Tabulated band gaps of crystals with the wurtzite structure

Calculations with PBE in FLEUR provided the band gaps of 13 crystals with the wurtzite structure, which are listed in the table below. The structures were taken from an earlier relaxation with PBEsol. The mean atomic mass requires no calculation, since it is determined by the formula alone. PBE usually gives band gaps smaller than those measured.

| crystal | band gap (eV) | mean atomic mass (u) |
|---|---|---|
| CdO | 0.000 | 64.20 |
| BiSb | 0.000 | 165.37 |
| AuI | 0.000 | 161.94 |
| LuSe | 0.000 | 126.97 |
| GaBi | 0.000 | 139.35 |
| InAs | 0.000 | 94.87 |
| SiSn | 0.186 | 73.40 |
| CuH | 0.632 | 32.28 |
| AgCl | 1.197 | 71.66 |
| MgTe | 2.514 | 75.95 |
| MgSe | 2.666 | 51.64 |
| MgS | 3.477 | 28.18 |
| MgO | 3.496 | 20.15 |

The table shows a tendency for the mean atomic mass to be lower in crystals whose band gap is larger. One counterexample is MgTe, whose band gap of 2.514 eV is larger than that of CdO (0.000 eV). Its mean atomic mass of 75.95 u is nevertheless higher than the 64.20 u found for CdO.